Crystals that contain lithium: elastic constant C44 and bulk modulus

Below you will find 16 crystals that contain lithium. Their elastic constant C44 and bulk modulus were computed with PET-MAD-S 1.6 in UPET.

| crystal | C44 (GPa) | bulk modulus (GPa) |
|---|---|---|
| Li2AlRh (F-43m) | 59.6 | 82.54 |
| Li2AlIn (Heusler) | 55.7 | 39.42 |
| Li2HfWO6 (P4/m) | 55.5 | 150.43 |
| LiBe2Ge2 (P4/nmm) | 29.7 | 71.26 |
| Li2CuN (P3m1) | 26.1 | 70.22 |
| KLi2BN2 (I4/mmm) | 23.4 | 61.04 |
| LiYS2 (R-3m) | 22.1 | 50.40 |
| Li5AgCl6 (P-3m1) | 18.5 | 36.07 |
| Li3Zn (Fm-3m) | 17.6 | 23.02 |
| BaLiSb (P-6m2) | 16.3 | 30.01 |
| RbLiAu2 (P4/mmm) | 13.5 | 28.84 |
| Cs2LiLaCl6 (P4/mmm) | 9.8 | 19.82 |
| Na3Li3P2 (P3m1) | 8.6 | 30.44 |
| LiBi (P4/mmm) | 7.3 | 36.37 |
| Li2AgHF2 (P-3m1) | 6.5 | 57.13 |
| LiCSN (P6_3mc) | 3.1 | 17.05 |

If you compare pairs of crystals, the one with the higher bulk modulus mostly also has the higher elastic constant C44. The tendency does not hold for Li2AgHF2 and Li3Zn. The bulk modulus of Li2AgHF2 is 57.13 GPa and that of Li3Zn is 23.02 GPa, but the elastic constant C44 of Li2AgHF2 (6.5 GPa) is lower than that of Li3Zn (17.6 GPa). The highest elastic constant C44 in the table belongs to Li2AlRh (59.6 GPa). The lowest elastic constant C44 belongs to LiCSN (3.1 GPa).